# Crystals that contain carbon: mean nearest-neighbour distance and elastic constant C13

Calculations with PBEsol in VASP were carried out for 7 crystals that contain carbon, and the resulting mean nearest-neighbour distance and elastic constant C13 are tabulated below.

```
crystal          mean nearest-neighbour distance (Å)  C13 (GPa)
Y2C (R-3m)                                      2.45      21.76
GePb2C (P-4m2)                                  2.45      50.06
Si7C (P-4m2)                                    2.21      72.96
TiMoC2 (P4/mmm)                                 2.14     122.49
TaWC2 (P4/mmm)                                  2.20     127.58
TiCr2WC2 (P4mm)                                 1.98     151.20
MoSiC2 (P3m1)                                   1.93     151.78
```

The mean nearest-neighbour distance mostly decreases as the elastic constant C13 increases. This does not hold for TaWC2 and TiMoC2. The elastic constant C13 of TaWC2 is higher, 127.58 GPa against 122.49 GPa, while its mean nearest-neighbour distance is larger, 2.20 Å against 2.14 Å.